## Computed values of distance to the site's neighbours, maximum gap near the Fermi level and change in volume per atom for point defects in crystals that contain zinc

For 7 point defects in crystals that contain zinc, the distance to the site's neighbours, maximum gap near the Fermi level and change in volume per atom were calculated with PBEsol+D3, using SIESTA 5.4.2, and the results are collected in the following table.

```
crystal      crystal structure                                           defect  mean distance to neighbours (Å)  max. gap near the Fermi level (eV)  change in volume (%)
ZnO                   wurtzite                                            25% N                             1.94                                0.40                 -0.69
Zn2Hg2SeS3                P3m1                       Sb-doped, cell of 32 atoms                             2.56                                0.24                  0.00
Zn3Cd5Se4S4                 Cm                                           10% Ga                             2.40                                0.68                  0.03
MgZn4O5                  I-4m2                                           25% Al                             1.84                                0.83                  0.49
MgZnO2                  Pmn2_1  12.5% Al, +2% biaxial strain in the (001) plane                             1.82                                1.80                  0.56
ZnCd3Se2S2                 R3m                                         12.5% Cl                             2.67                                0.76                  1.76
ZnS                        R3m                       Cl-doped, cell of 24 atoms                             2.46                                2.35                  2.17
```

On the whole, a larger change in volume per atom is accompanied by a larger maximum gap near the Fermi level, though some exceptions occur. If Sb-doped Zn2Hg2SeS3 is compared with ZnO with 25% N, the tendency is seen to be reversed. The change in volume per atom of Sb-doped Zn2Hg2SeS3 (0.00 %) is larger than that of ZnO with 25% N (-0.69 %), whereas its maximum gap near the Fermi level (0.24 eV) is smaller than that of ZnO with 25% N (0.40 eV). A mean maximum gap near the Fermi level of 0.56 eV is obtained for the 3 crystals that contain selenium, and one of 1.34 eV for the rest.